# Ionisation energy, mean nearest-neighbour distance and minimum direct gap calculated for films that contain bismuth

Using GPAW 26.7.0, the ionisation energy, mean nearest-neighbour distance and minimum direct gap of the 8 films that contain bismuth collected in this table were computed with PBEsol.

```
crystal,crystal structure,film,ionisation energy (eV),mean nearest-neighbour distance (Å),minimum direct gap (eV)
AlGa2Bi3(100),I-4m2,9.0 Å,4.2,2.7349,0.172
BiSbTe2Se(010),Cm,6.4 Å,4.6,2.7644,0.187
K3Ag2Bi5S10(11-20),–,"10 Å, Ag at the surface",5.3,2.6824,0.813
BiAsTeO2(101),–,"8 Å, As at the surface",5.3,2.1907,0.843
CuBiS2(010),Pnma,9.7 Å,4.8,2.3155,0.898
Bi3SbTe3S3(010),Cm,6.3 Å,5.0,2.6477,1.004
LaBiTeO2(101),–,"8 Å, La at the surface",2.4,2.4540,1.371
TaBiO4(110),I4_1/amd,10.5 Å,7.4,1.9218,3.109
```

Crystals with a larger mean nearest-neighbour distance tend to have a smaller minimum direct gap. This does not hold for Bi3SbTe3S3(010) compared with BiAsTeO2(101). With a larger mean nearest-neighbour distance, 2.6477 Å versus 2.1907 Å, Bi3SbTe3S3(010) nonetheless has a larger minimum direct gap, 1.004 eV versus 0.843 eV.